Point defects in crystals that contain nitrogen: maximum shift of a host atom and maximum gap near the Fermi level

For 7 point defects in crystals that contain nitrogen, maximum shift of a host atom and maximum gap near the Fermi level were calculated with PBEsol, using Quantum ESPRESSO 7.5. The results are tabulated below.

| crystal | crystal structure | defect | max. shift of a host atom (Å) | max. gap near the Fermi level (eV) |
|---|---|---|---|---|
| Si2GeN4 | Cc | Li interstitial, cell of 29 atoms | 0.23 | 3.093 |
| AlGa2N3 | Imm2 | Ga-on-Al antisite, cell of 30 atoms | 0.05 | 2.319 |
| AlGaB2N4 | Amm2 | N vacancy (next to 2 B), cell of 31 atoms | 0.28 | 1.948 |
| Sc2Al2InN5 | R-3m | Al-on-In antisite, cell of 40 atoms | 0.13 | 1.327 |
| Ca2BrN | R-3m | Br interstitial, +2.25% biaxial strain in the (0001) plane, cell of 29 atoms | 0.50 | 1.302 |
| B6P5N | Cm | B vacancy (site 2 of 4), cell of 35 atoms | 0.34 | 0.546 |
| Ge3N4 | I-43d | N interstitial, cell of 29 atoms | 0.48 | 0.326 |

The table shows maximum gap near the Fermi level falling as maximum shift of a host atom rises. Crystals with a larger maximum shift of a host atom mostly have a smaller maximum gap near the Fermi level. The tendency does not hold for the Li interstitial in Si2GeN4 and the Ga-on-Al antisite in AlGa2N3. Despite a larger maximum shift of a host atom (0.23 Å against 0.05 Å), the Li interstitial in Si2GeN4 has a larger maximum gap near the Fermi level, 3.093 eV against 2.319 eV.